The values in this table are surface energy and band gap for 17 films that contain sulfur, calculated in the unnamed plane-wave code at the PBEsol level.

| crystal | crystal structure | film | surface energy (J/m²) | band gap (eV) |
|---|---|---|---|---|
| KCSN(010) | Pbcm | 16.4 Å | 0.18 | 4.0 |
| PbSO3(010) | P2_1/m | 5.3 Å | 0.30 | 3.3 |
| CdSO4(100) | Pmn2_1 | 9.8 Å | 0.39 | 2.9 |
| MgZn4Se4S(11-20) | R3m | 4.0 Å | 0.34 | 2.5 |
| KBiS2(11-20) | R-3m | 8.2 Å | 0.36 | 2.0 |
| InCdSbS(11-20) | R3m | 4.4 Å | 0.28 | 1.9 |
| Mg2SnS3(10-10) | P-3m1 | 9.8 Å | 0.78 | 0.9 |
| CdAg2SiS4(100) | I-42m | 13.8 Å | 0.69 | 0.9 |
| Cd4PbS5(010) | C2/m | 7.8 Å | 0.56 | 0.8 |
| CoSbS(100) | Pmn2_1 | 7.2 Å | 1.27 | 0.0 |
| Sc3S2(11-20) | R-3m | 3.6 Å | 1.28 | 0.0 |
| Sn3Te2S(10-10) | P-3m1 | 3.7 Å | 0.54 | 0.0 |
| CuAsS(100) | Pnma | 16.9 Å | 0.49 | 0.0 |
| Ti3SeS2(010) | Cm | 6.5 Å | 1.72 | 0.0 |
| TaTeS(001) | I-4m2 | 10.4 Å | 0.41 | 0.0 |
| Ti2SeS(11-20) | P-6m2 | 8.2 Å | 1.32 | 0.0 |
| MgNb2S4(001) | Pnnm | 5.0 Å | 1.56 | 0.0 |

At the top end of the surface energy column sits Ti3SeS2(010) with 1.72 J/m². At the bottom end sits KCSN(010) with 0.18 J/m². On the whole, the surface energy goes down as the band gap goes up: where the band gap is larger, the surface energy is usually lower. The trend does not hold everywhere. Mg2SnS3(10-10) has a larger band gap than TaTeS(001) (0.9 eV vs. 0.0 eV), and still its surface energy (0.78 J/m²) is higher than that of TaTeS(001) (0.41 J/m²). CdSO4(100) and InCdSbS(11-20) are another exception: CdSO4(100) has the larger band gap of the two (2.9 eV against 1.9 eV), yet its surface energy is higher, at 0.39 J/m² compared with 0.28 J/m² for InCdSbS(11-20). The 3 crystals that contain selenium have a mean surface energy of 1.13 J/m², while the rest average 0.65 J/m².